The table below lists the transverse speed of sound and bulk modulus of 9 crystals that contain iron, as calculated with PET-OMat-S in UPET.

```
crystal             transverse speed of sound (km/s)  bulk modulus (GPa)
Fe4CoNi5Ru2 (I4mm)                             3.131               191.7
ThGd2Fe9 (R3m)                                 1.945                93.3
RbFeTe2 (C2/c)                                 1.073                12.4
Ti4Fe3Co (Im-3m)                               3.420               176.7
CrFe3O6 (R3)                                   4.223               189.8
Fe2Te3 (P-31c)                                 2.201                73.7
Mn2FeNi (P4mm)                                 3.019               108.0
Mn2Fe2Co (I4mm)                                3.232               154.6
FeCoO3 (R-3)                                   4.198               190.8
```

Of the crystals listed, Fe4CoNi5Ru2 has the highest bulk modulus, 191.7 GPa, and RbFeTe2 the lowest, 12.4 GPa. A tendency can be seen in the table: a higher transverse speed of sound mostly comes with a higher bulk modulus. Compare Ti4Fe3Co with Fe4CoNi5Ru2. The transverse speed of sound is higher for Ti4Fe3Co (3.420 km/s, against 3.131 km/s), while the bulk modulus of Ti4Fe3Co is lower (176.7 GPa, against 191.7 GPa). Of the crystals in the table, 4 contain cobalt. Their mean bulk modulus is 178.4 GPa, and that of the others 95.4 GPa.